### Computed distance to the site's neighbours and change in volume per atom for point defects in crystals that contain titanium

Using UPET 0.3.1 with PET-OMAD-S, the distance to the site's neighbours and change in volume per atom were computed for 14 point defects in crystals that contain titanium. The table below summarises the results.

```
crystal    crystal structure                                                             defect  mean distance to neighbours (Å)  change in volume (%)
TiW2MoO8                  Cm                                                            12.5% N                             1.97                 2.114
Ti3AlC2             P6_3/mmc                                                           5.56% Mo                             2.07                -0.490
TiN                   I4/mmm                  12.5% C, −0.75% biaxial strain in the (001) plane                             2.08                 0.379
Ti3NbN4                 Cmmm                                                            12.5% C                             2.09                 0.841
ZrTiN2                 P-6m2                                                             25% Ta                             2.18                -1.650
LiTiO2                  R-3m                                                             25% Bi                             2.28                13.788
Ba2Ti6O13               C2/m                                                           7.69% Cl                             2.46                 6.674
ZrTi3Si4                  Pm                                                           6.25% Al                             2.64                 0.805
YTi2Ga4               I4/mmm                                                             25% Si                             2.72                -2.111
Ti5Ga3              P6_3/mcm                                                           16.7% Zn                             2.75                -0.568
TiTaSi2                P-6m2                                         Ga-doped, cell of 36 atoms                             2.80                 0.402
Ti6AuIr                 Pm-3                                         Li-doped, cell of 32 atoms                             2.83                -0.024
Ti2ZnPd               P4/mmm  Cd-doped, −1% biaxial strain in the (001) plane, cell of 32 atoms                             2.90                 0.990
TiSe                    Pnma                                                             25% Sn                             2.98                12.168
```

No crystal in the table exceeded TiSe with 25% Sn in distance to the site's neighbours (2.98 Å), and none fell below TiW2MoO8 with 12.5% N (1.97 Å). Within this table, the distance to the site's neighbours showed no consistent dependence on the change in volume per atom. Averaged over the 3 crystals that contain nitrogen, the distance to the site's neighbours was 2.12 Å, and over the remaining ones 2.58 Å.